Listed are 10 point defects in crystals that contain tellurium together with their maximum atomic spin moment and change in volume per atom. The values were calculated in the unnamed plane-wave code with r2SCAN.

| crystal | crystal structure | defect | max. spin moment of an atom (μB) | change in volume (%) |
|---|---|---|---|---|
| PbTe | rock salt | Mn-doped, cell of 32 atoms | 4.67 | -1.7 |
| CdTe | wurtzite | Mn-doped, cell of 36 atoms | 4.53 | -0.6 |
| HgTe | zinc blende | Mn-doped, cell of 32 atoms | 4.48 | -0.8 |
| Cs2MnTe2 | C2/c | Cu-doped, cell of 30 atoms | 4.35 | -0.8 |
| ZnTe | zinc blende | Ir-doped, cell of 32 atoms | 1.44 | -0.2 |
| GeTe | R3m | Re-doped, cell of 54 atoms | 0.68 | -1.7 |
| CuPb2TeO6 | I4/m | P-doped, cell of 50 atoms | 0.63 | 4.6 |
| Sr5TeSe4 | I4/m | As-doped, cell of 40 atoms | 0.60 | 0.3 |
| MgZn6Te2Se5 | R3m | Sb-doped, cell of 42 atoms | 0.36 | 0.8 |
| ZnAg2SiTe4 | I-4 | Bi-doped, cell of 40 atoms | 0.11 | 2.4 |

The change in volume per atom and the maximum atomic spin moment tend to move in opposite directions: where the change in volume per atom is larger, the maximum atomic spin moment is mostly smaller. The tendency does not hold for Mn-doped CdTe and Re-doped GeTe. With a change in volume per atom of -0.6 %, Mn-doped CdTe exceeds Re-doped GeTe (-1.7 %) in this respect, but its maximum atomic spin moment of 4.53 μB is larger than that of Re-doped GeTe, which is 0.68 μB.